For 11 films with (0001) faces, the ionisation energy and band gap were calculated with HSE06@PBE using GPAW. The results are tabulated below. The crystal structures had been relaxed with PBE before these calculations.

```
crystal        crystal structure                     film  ionisation energy (eV)  band gap (eV)
K3P(0001)               P6_3/mmc                   20.3 Å                     2.6           0.80
MgGeO3(0001)                 R-3                    9.3 Å                     7.2           5.34
AlN(0001)               P6_3/mmc                   14.6 Å                     6.0           4.32
MgSiO3(0001)                 R-3                    4.6 Å                     5.9           4.78
Al2O3(0001)                 R-3c                    4.4 Å                     6.9           5.04
La2O3(0001)                P-3m1                    6.2 Å                     6.7           5.40
SrCd2P2(0001)                  –  15 Å, Cd at the surface                     4.6           1.38
Y2O3(0001)                 P-3m1                   11.8 Å                     7.6           5.74
Si(0001)                P6_3/mmc          9.5 Å, H-capped                     5.0           1.49
SiO2(0001)                P3_121                    9.2 Å                     9.8           5.41
GeO2(0001)                P3_121                    9.6 Å                     9.6           5.10
```

A higher ionisation energy tended to go with a larger band gap. Against this, GeO2(0001) had a higher ionisation energy than La2O3(0001) (9.6 eV and 6.7 eV), while its band gap was smaller (5.10 eV and 5.40 eV).